Longitudinal speed of sound, formation energy and shear modulus for a set of crystals of four elements

All entries are calculated values: the longitudinal speed of sound, formation energy and shear modulus of 9 crystals of four elements, computed with PET-OMAD-S using UPET.

| crystal | longitudinal speed of sound (km/s) | formation energy (eV/atom) | shear modulus (GPa) |
|---|---|---|---|
| Mg5TeSe2S2 (Cm) | 5.542 | −1.2276 | 41 |
| Al2GaAs2N (I-4m2) | 5.810 | −0.4573 | 46 |
| Zr5Hf3C2N6 (Pm) | 6.694 | −1.7449 | 146 |
| Ti3VWC5 (R3m) | 8.073 | −0.6748 | 160 |
| Lu3In2Pt3Sn (Amm2) | 3.537 | −1.0024 | 41 |
| MgPb2TeSe2 (Immm) | 3.371 | −0.6541 | 26 |
| Ti2WMoSi4 (Pmm2) | 6.090 | −0.4217 | 64 |
| TiTa2MoSi4 (Pmm2) | 5.389 | −0.4012 | 54 |
| AgAu2PdSn16 (P2) | 2.938 | −0.1312 | 11 |

A higher shear modulus is, for most entries, accompanied by a higher longitudinal speed of sound. Compared with Mg5TeSe2S2, TiTa2MoSi4 combines a higher shear modulus (54 GPa versus 41 GPa) with a lower longitudinal speed of sound (5.389 km/s versus 5.542 km/s), contrary to the tendency stated above.